Computed lattice parameters a for crystals of the Cu3Au type

This report covers 16 crystals of the Cu3Au type. Their lattice parameters a were obtained from LDA calculations carried out in VASP and are given in the following table. The mean atomic mass is given by the composition and is therefore independent of the calculations reported here.

| crystal | a (Å) | mean atomic mass (u) |
|---|---|---|
| Rb3Na | 6.420 | 69.8 |
| K3Li | 5.909 | 31.1 |
| SrBi3 | 4.940 | 178.6 |
| La3Pb | 4.916 | 156.0 |
| Na3Sc | 4.869 | 28.5 |
| YSn3 | 4.604 | 111.3 |
| LuSc3 | 4.527 | 77.5 |
| Li3Mg | 4.221 | 11.3 |
| CaZn3 | 4.171 | 59.1 |
| ScGa3 | 4.002 | 63.5 |
| Au3Pd | 3.994 | 174.3 |
| Pt3Tc | 3.870 | 170.6 |
| Li3Au | 3.869 | 54.4 |
| AlPt3 | 3.853 | 153.1 |
| Pd3Re | 3.835 | 126.4 |
| Ni3Ge | 3.490 | 62.2 |

The values of lattice parameter a are bounded by those of Rb3Na and Ni3Ge, at 6.420 Å and 3.490 Å respectively. The data do not show any evident connection between the mean atomic mass and the lattice parameter a.